We ran MACE-MPA-0+D3(BJ) calculations in MACE for 12 point defects in crystals that contain carbon. The table shows the resulting distance to the site's neighbours and change in volume per atom.

| crystal | crystal structure | defect | mean distance to neighbours (Å) | change in volume (%) |
|---|---|---|---|---|
| Si2CO6 | C2 | 12.5% Sb | 2.0504 | 5.5 |
| HfSiC2 | R3m | La-doped, cell of 28 atoms | 2.3852 | 3.7 |
| C | Ia-3 | Al-doped, cell of 32 atoms | 1.8745 | 3.1 |
| CsCSN | Pnma | Ga-doped, cell of 32 atoms | 1.7691 | 2.2 |
| SnC | P3m1 | 6.67% N | 2.1885 | 0.1 |
| Si4GeC5 | I-4m2 | Al-doped, cell of 50 atoms | 1.9849 | -0.1 |
| Si6GeC5 | R3 | As-doped, cell of 48 atoms | 2.2556 | -0.1 |
| SiC | P6_3mc | 25% N | 1.9559 | -0.3 |
| CaC2 | C2/c | 6.25% N | 1.1953 | -0.5 |
| Si2GeC | I-42d | P-doped, cell of 32 atoms | 2.3172 | -0.7 |
| ZrSiC2 | P6_3mc | 25% Sc | 2.1430 | -1.0 |
| Cs4PdPtC4 | P-3m1 | 25% Ba | 3.7544 | -6.6 |

Cs4PdPtC4 with 25% Ba has the largest distance to the site's neighbours here (3.7544 Å). CaC2 with 6.25% N has the smallest (1.1953 Å). In these crystals, change in volume per atom and distance to the site's neighbours do not appear to be related in any clear way.